### Crystals of space group Amm2 compared by density and volume per atom

Using VASP at the rev-vdW-DF2 level, we have calculated the density and volume per atom of 18 crystals of space group Amm2, and the table below sets them side by side. The column for the mean atomic mass requires no calculation, as it is given by the formula of each crystal. These calculations do not show whether each crystal here can be made, and a few of them exist only on paper.

| crystal | density (g/cm³) | mean atomic mass (u) | volume per atom (Å³) |
|---|---|---|---|
| SnPbSe2 | 7.25 | 121.0 | 27.721 |
| HgPbS2 | 7.92 | 118.0 | 24.748 |
| ZnPb5Se2S4 | 7.41 | 115.6 | 25.902 |
| MgPb5Se2S4 | 7.16 | 112.2 | 26.039 |
| TaW2N3 | 15.69 | 98.4 | 10.416 |
| MgZnTe2 | 5.14 | 86.2 | 27.857 |
| Ru2I3Cl3 | 5.23 | 86.1 | 27.329 |
| MgPbSeS | 5.72 | 85.6 | 24.839 |
| Co2Br5Cl | 4.67 | 69.1 | 24.596 |
| K2ICl | 2.75 | 60.1 | 36.336 |
| Cr3CoS4Br4 | 4.29 | 55.2 | 21.373 |
| InB5As6 | 4.31 | 51.5 | 19.843 |
| RbInH2O2 | 3.94 | 39.1 | 16.452 |
| CuBS2 | 3.66 | 34.6 | 15.717 |
| CoCuO4 | 5.66 | 31.1 | 9.117 |
| B5SbP6 | 2.94 | 30.1 | 16.994 |
| InB5P2N4 | 3.14 | 23.9 | 12.647 |
| Al2B4AsN5 | 3.00 | 20.2 | 11.166 |

The volume per atom is largest for K2ICl, where it reaches 36.336 Å³, and smallest for CoCuO4, where it comes to 9.117 Å³. On the whole, crystals with a larger volume per atom also tend to have a higher mean atomic mass, although the trend is not without exceptions. The tendency does not hold for K2ICl and HgPbS2. With a larger volume per atom (36.336 Å³ against 24.748 Å³), K2ICl still has a lower mean atomic mass (60.1 u against 118.0 u).